## Data set of crystals that contain nickel with net spin moments per atom

Listed below are the net spin moments per atom of 6 crystals that contain nickel, as calculated with MS0 in VASP. These calculations start from structures that had already been relaxed with r2SCAN. Unlike the other columns, the mean atomic mass was not calculated but taken from the formula.

| crystal | structure | mean atomic mass (u) | net moment per atom (μB) |
|---|---|---|---|
| NiAuF6 | R-3 | 46.21 | 0.12 |
| NiWO4 | P2/c | 51.09 | 0.33 |
| NiAuF6 | P3 | 46.21 | 0.16 |
| InNi3 | P6_3/mmc | 72.72 | 0.36 |
| CaNi4O8 | R-3m | 30.99 | 0.15 |
| NiAuF6 | P-3 | 46.21 | 0.13 |

At the top end of the net spin moment per atom range stands InNi3 with 0.36 μB. The bottom end is NiAuF6 (R-3) with 0.12 μB. As a tendency, mean atomic mass and net spin moment per atom rise together. Entries with a higher mean atomic mass generally show a larger net spin moment per atom. For NiAuF6 (R-3) and CaNi4O8 the tendency is reversed: mean atomic mass 46.21 u against 30.99 u, net spin moment per atom 0.12 μB against 0.15 μB, so NiAuF6 (R-3) has the higher mean atomic mass but the smaller net spin moment per atom. A mean net spin moment per atom of 0.14 μB is found for the 3 crystals that contain fluorine, and one of 0.28 μB for all others.